# Density and effective electron mass computed for crystals that contain indium

The table lists the density and effective electron mass of 13 crystals that contain indium. All values were calculated with rev-vdW-DF2 in Quantum ESPRESSO 7.5.

| crystal | density (g/cm³) | electron mass (mₑ) |
|---|---|---|
| InCl (I4/mmm) | 3.71 | 0.4 |
| In2SeS (P-6m2) | 4.98 | 0.1 |
| InB7N8 (Cmm2) | 3.19 | 0.8 |
| GaInSe2 (P3m1) | 5.20 | 0.1 |
| In2TeSe (C2/m) | 6.12 | 0.1 |
| InBAsN (Amm2) | 4.50 | 0.2 |
| Mg2In2Te2S3 (P-3m1) | 4.41 | 0.3 |
| InPO3 (R3m) | 5.36 | 0.2 |
| In4Se3S (P3m1) | 5.17 | 0.1 |
| In2Ge2O5 (P-3m1) | 6.18 | 0.2 |
| InBN2 (Amm2) | 5.43 | 0.2 |
| InBN2 (P-62m) | 5.09 | 0.3 |
| GaInS2 (Cm) | 4.66 | 0.3 |

Across the table, the density is highest for In2Ge2O5 and lowest for InB7N8. The two values are 6.18 g/cm³ and 3.19 g/cm³. The data show a tendency for the effective electron mass and the density to move in opposite directions. A crystal with a larger effective electron mass mostly has a lower density. The trend does not hold for InPO3 relative to In2SeS. The effective electron mass is larger for InPO3 (0.2 mₑ) than for In2SeS (0.1 mₑ). The density of InPO3 (5.36 g/cm³) is nonetheless higher than that of In2SeS (4.98 g/cm³). The tendency also fails for In2Ge2O5 and GaInSe2. Of the two, In2Ge2O5 has the larger effective electron mass, at 0.2 mₑ, while GaInSe2 has 0.1 mₑ. The density of In2Ge2O5, at 6.18 g/cm³, is higher than that of GaInSe2, at 5.20 g/cm³.